### Crystals that contain tin compared by band gaps

The table lists band gaps for 10 crystals that contain tin, calculated at the HSE06 level with the unnamed plane-wave code. Before these calculations, each structure was relaxed with PBEsol. The column of mean atomic mass follows directly from each formula.

| crystal | structure | band gap (eV) | mean atomic mass (u) |
|---|---|---|---|
| Hg2SnPbS4 | Cmmm | 0.000 | 107 |
| Sn4S5 | I4/m | 0.000 | 71 |
| SnPb3Te2Se2 | R3m | 0.591 | 144 |
| CdCu2SnTe4 | I-42m | 0.642 | 109 |
| Si3Ge4Sn | P-43m | 0.769 | 62 |
| Ti2SnPbO6 | P4/mmm | 2.227 | 52 |
| SnO2 | Pbcn | 3.046 | 50 |
| ZrSnPb2O6 | Pmm2 | 3.414 | 72 |
| Ba3SrZr2Sn2O12 | I4mm | 4.110 | 56 |
| Si2SnO6 | C2 | 5.218 | 30 |

Similar mean atomic mass (71 u for Sn4S5, 72 u for ZrSnPb2O6) does not imply similar band gap here: 0.000 eV against 3.414 eV. Crystals with a higher mean atomic mass mostly have a smaller band gap. An exception is CdCu2SnTe4: its mean atomic mass is higher than that of Sn4S5 (109 u against 71 u), yet its band gap is larger (0.642 eV against 0.000 eV). Crystals that contain oxygen (5 in total) average 3.603 eV in band gap, the others 0.400 eV.